Using GPAW with PBE+D3(BJ), the mean nearest-neighbour distance and layer spacing were calculated for 9 sheets that contain tellurium, and the table below gives the values.

| crystal | form | mean nearest-neighbour distance (Å) | layer spacing (Å) |
|---|---|---|---|
| W4Te7Se | 2 layers | 2.7163 | 13.573 |
| Bi3SbTe4Se2 | 2 layers | 2.9812 | 9.903 |
| In2TeSe | turned 180°, Se over Te | 2.7460 | 9.343 |
| ZnSnTe2 | turned 180°, Te over Te | 2.7056 | 8.985 |
| In4Te2SeS | 2 layers | 2.7035 | 8.438 |
| GaInTeSe | turned 180°, Se over In | 2.6346 | 8.409 |
| ZrTeSe | parallel, Te over Se | 2.7615 | 7.196 |
| WTeSe | 3 layers | 2.6029 | 6.675 |
| TaTeS | turned 180°, S over S | 2.5770 | 6.335 |

Bi3SbTe4Se2 has the largest mean nearest-neighbour distance in the table, 2.9812 Å, and TaTeS the smallest mean nearest-neighbour distance, 2.5770 Å. In most cases, a crystal with a larger layer spacing also has a larger mean nearest-neighbour distance. An exception to the tendency is found in ZnSnTe2 and ZrTeSe, where the layer spacing is larger for ZnSnTe2 (8.985 Å versus 7.196 Å) while the mean nearest-neighbour distance of ZnSnTe2 is smaller (2.7056 Å versus 2.7615 Å).